The table below lists the density of states near the Fermi level and change in volume per atom of 6 point defects in crystals that contain vanadium, all calculated with LAK in VASP.

\begin{tabular}{lrrrr}
\hline
crystal & crystal structure & defect & DOS within 0.4 eV of the Fermi level (states/eV per atom) & change in volume (\%) \\
\hline
VB2 & P6/mmm & P-doped, cell of 24 atoms & 0.436 & 3.888 \\
Ti3VC2N2 & R3m & 25\% S & 0.457 & 6.366 \\
V2Co3Si4 & P-3m1 & 16.7\% Pd & 0.507 & 3.409 \\
V3Ge & Pm-3n & 16.7\% Mo & 0.987 & 2.057 \\
V3Sn & Pm-3n & 16.7\% Mo & 1.022 & 1.280 \\
ZrV2 & cubic Laves & 25\% Ti & 1.770 & -2.488 \\
\hline
\end{tabular}

ZrV2 with 25% Ti has the highest density of states near the Fermi level in the table, at 1.770 states/eV per atom, while P-doped VB2 has the lowest density of states near the Fermi level, at 0.436 states/eV per atom. There is a general tendency here: where the density of states near the Fermi level is higher, the change in volume per atom is usually smaller. Comparing Ti3VC2N2 with 25% S and P-doped VB2 shows an exception. The density of states near the Fermi level is higher for Ti3VC2N2 with 25% S (0.457 states/eV per atom) than for P-doped VB2 (0.436 states/eV per atom). The change in volume per atom, however, is larger for Ti3VC2N2 with 25% S (6.366 %) than for P-doped VB2 (3.888 %).